## Data set: minimum optical phonon frequency, maximum zone-centre phonon frequency without LO shift and mean nearest-neighbour distance of crystals of four elements

Here we report the minimum optical phonon frequency, maximum zone-centre phonon frequency without LO shift and mean nearest-neighbour distance for 13 crystals of four elements, all calculated with PBE+D3(BJ) using CP2K.

| crystal | min. optical phonon at Γ (cm⁻¹) | max. phonon at Γ, no LO shift (cm⁻¹) | mean nearest-neighbour distance (Å) |
|---|---|---|---|
| RbKSn2I6 (P4/mmm) | -58.37 | 120.9 | 3.3554 |
| Cd4TeSeS2 (Pm) | 24.97 | 266.6 | 2.5894 |
| CdSnBiP (R3m) | 34.81 | 291.4 | 2.6340 |
| ZnAlCuP2 (Pmmm) | -119.64 | 340.1 | 2.4415 |
| AlInSbAs (P3m1) | 37.95 | 343.2 | 2.5650 |
| Al2InSbAs2 (Imm2) | 48.13 | 348.4 | 2.5223 |
| Al3InSbAs3 (Ima2) | 43.33 | 364.4 | 2.5153 |
| AlGa2InAs4 (P-4m2) | -129.39 | 370.7 | 2.4921 |
| AlInAsP (R3m) | 66.14 | 383.4 | 2.4748 |
| Ga4SbPN2 (I-42m) | 96.50 | 451.3 | 2.1723 |
| InTlSbN (P3m1) | 26.87 | 487.8 | 2.4146 |
| InBSbAs (R3m) | 51.89 | 599.3 | 2.2818 |
| KInSn2O6 (P4/mmm) | -170.41 | 779.1 | 2.1864 |

A higher maximum zone-centre phonon frequency without LO shift generally goes with a smaller mean nearest-neighbour distance in this table. Al3InSbAs3 and ZnAlCuP2 run against this tendency: Al3InSbAs3 has the higher maximum zone-centre phonon frequency without LO shift (364.4 cm⁻¹ against 340.1 cm⁻¹), yet its mean nearest-neighbour distance is larger (2.5153 Å against 2.4415 Å). The table's largest mean nearest-neighbour distance belongs to RbKSn2I6 (3.3554 Å), its smallest to Ga4SbPN2 (2.1723 Å). Read each negative frequency in the table as an imaginary one. It indicates that the structure is not stable in this form. Some of these crystals exist only on paper, and the calculations do not show whether all of them can be made.